Each row of the table is one of 10 films that contain gallium. The columns give the electron affinity and band gap. These are results of HSEsol calculations in the unnamed code. The atomic positions and cells had already been relaxed with PBEsol.

```json
[
  {"crystal": "Ga4InAs5(11-20)", "crystal structure": "R3m", "film": "8.1 Å", "electron affinity (eV)": 3.809, "band gap (eV)": 1.6},
  {"crystal": "GaAlP2(11-20)", "crystal structure": "R3m", "film": "5.8 Å", "electron affinity (eV)": 5.015, "band gap (eV)": 1.0},
  {"crystal": "Ga4Sb2AsP(11-20)", "crystal structure": "–", "film": "8 Å, P at the surface", "electron affinity (eV)": 3.858, "band gap (eV)": 1.4},
  {"crystal": "Al2GaInN4(100)", "crystal structure": "I-4", "film": "4.6 Å", "electron affinity (eV)": 3.279, "band gap (eV)": 1.6},
  {"crystal": "GaAlN2(11-20)", "crystal structure": "R3m", "film": "6.3 Å", "electron affinity (eV)": 3.337, "band gap (eV)": 3.2},
  {"crystal": "Ga2In3As2P3(11-20)", "crystal structure": "R3m", "film": "8.2 Å", "electron affinity (eV)": 3.792, "band gap (eV)": 1.7},
  {"crystal": "Ga5As3P2(11-20)", "crystal structure": "R3m", "film": "7.9 Å", "electron affinity (eV)": 3.922, "band gap (eV)": 1.6},
  {"crystal": "Ga4Sb2AsN(11-20)", "crystal structure": "–", "film": "8 Å, N at the surface", "electron affinity (eV)": 4.293, "band gap (eV)": 0.6},
  {"crystal": "Ga2InAs3(100)", "crystal structure": "Imm2", "film": "8.2 Å", "electron affinity (eV)": 3.718, "band gap (eV)": 1.6},
  {"crystal": "GaIn2Sb2As(010)", "crystal structure": "Imm2", "film": "13.3 Å", "electron affinity (eV)": 4.245, "band gap (eV)": 0.6}
]
```

3 crystals in the table contain antimony. Their mean band gap is 0.9 eV. The mean for the others is 1.8 eV. As a rule, a larger band gap goes with a smaller electron affinity in this table. Not every pair follows the trend. For Ga2In3As2P3(11-20), the band gap is 1.7 eV and the electron affinity is 3.792 eV. For Al2GaInN4(100), they are 1.6 eV and 3.279 eV. So Ga2In3As2P3(11-20) has the larger band gap but the larger electron affinity.